Calculations with LDA, carried out in FLEUR MaX-R8.1, provide the Fermi velocity and density of states near the Fermi level of the 9 crystals that contain sulfur listed in the table below. Prior to these calculations, the crystal structures were relaxed with PBE+D3(BJ). The column for the mean atomic mass is derived from the formula of each crystal rather than from the calculations.

```json
[
  {"crystal": "GaS", "structure": "P6_3/mmc", "mean Fermi velocity (×10⁵ m/s)": 6.621, "DOS within 0.2 eV of the Fermi level (states/eV per atom)": 0.38, "mean atomic mass (u)": 50.9},
  {"crystal": "TiSeS", "structure": "P3m1", "mean Fermi velocity (×10⁵ m/s)": 3.708, "DOS within 0.2 eV of the Fermi level (states/eV per atom)": 0.27, "mean atomic mass (u)": 53.0},
  {"crystal": "InHgSeS", "structure": "P-6m2", "mean Fermi velocity (×10⁵ m/s)": 7.585, "DOS within 0.2 eV of the Fermi level (states/eV per atom)": 0.26, "mean atomic mass (u)": 106.6},
  {"crystal": "CoS", "structure": "P4/nmm", "mean Fermi velocity (×10⁵ m/s)": 2.398, "DOS within 0.2 eV of the Fermi level (states/eV per atom)": 1.11, "mean atomic mass (u)": 45.5},
  {"crystal": "AuBiS2", "structure": "P3m1", "mean Fermi velocity (×10⁵ m/s)": 5.054, "DOS within 0.2 eV of the Fermi level (states/eV per atom)": 0.26, "mean atomic mass (u)": 117.5},
  {"crystal": "GaS", "structure": "rock salt", "mean Fermi velocity (×10⁵ m/s)": 8.902, "DOS within 0.2 eV of the Fermi level (states/eV per atom)": 0.41, "mean atomic mass (u)": 50.9},
  {"crystal": "ZrSeS", "structure": "R3m", "mean Fermi velocity (×10⁵ m/s)": 1.838, "DOS within 0.2 eV of the Fermi level (states/eV per atom)": 0.18, "mean atomic mass (u)": 67.4},
  {"crystal": "TaSeS", "structure": "P3m1", "mean Fermi velocity (×10⁵ m/s)": 5.305, "DOS within 0.2 eV of the Fermi level (states/eV per atom)": 0.50, "mean atomic mass (u)": 97.3},
  {"crystal": "CuS", "structure": "P4/nmm", "mean Fermi velocity (×10⁵ m/s)": 3.614, "DOS within 0.2 eV of the Fermi level (states/eV per atom)": 0.85, "mean atomic mass (u)": 47.8}
]
```

In most cases, a higher mean atomic mass is accompanied by a lower density of states near the Fermi level. Compared with GaS (P6_3/mmc), TaSeS has the higher mean atomic mass (97.3 u against 50.9 u) and nevertheless the higher density of states near the Fermi level (0.50 states/eV per atom against 0.38 states/eV per atom), contrary to the tendency. The highest density of states near the Fermi level in the table belongs to CoS, at 1.11 states/eV per atom, while the lowest is that of ZrSeS, at 0.18 states/eV per atom.